### Calculated values of maximum atomic spin moment, defect formation energy and gap between filled and empty levels: point defects in crystals that contain silicon

For each of the 7 point defects in crystals that contain silicon below, the maximum atomic spin moment, defect formation energy and gap between filled and empty levels were calculated with PBE, using VASP 6.6.1.

| crystal | crystal structure | defect | max. spin moment of an atom (μB) | defect formation energy (eV) | gap between filled and empty levels (eV) |
|---|---|---|---|---|---|
| SnSiO4 | Cmmm | Si vacancy, cell of 23 atoms | 0.5 | 12.66 | 0.0 |
| Si3GeO8 | C2 | Li interstitial, cell of 25 atoms | 0.3 | −0.18 | 0.3 |
| Si9Ge3N16 | P1 | N vacancy (site 5 of 16), cell of 27 atoms | 0.2 | 4.25 | 0.2 |
| SiC | zinc blende | Si vacancy, cell of 31 atoms | 0.2 | 7.10 | 0.0 |
| Mg2TiSiO6 | R3 | Mg-on-Ti antisite, cell of 40 atoms | 0.2 | 6.21 | 0.0 |
| Hf3Si3N8 | R3 | N vacancy (next to 2 Si), cell of 27 atoms | 0.1 | 3.57 | 0.3 |
| NaTiSi2O6 | C2/c | Ti vacancy, cell of 39 atoms | 0.0 | 3.04 | 2.3 |

Crystals with a higher defect formation energy generally have a smaller gap between filled and empty levels, though not without exception. The tendency does not hold for the Ti vacancy in NaTiSi2O6 and the Li interstitial in Si3GeO8. Although the Ti vacancy in NaTiSi2O6 has a higher defect formation energy (3.04 eV, against −0.18 eV for the Li interstitial in Si3GeO8), its gap between filled and empty levels of 2.3 eV is larger than the 0.3 eV of the Li interstitial in Si3GeO8. The defects are neutral, and their energies are for atoms exchanged with the pure elements.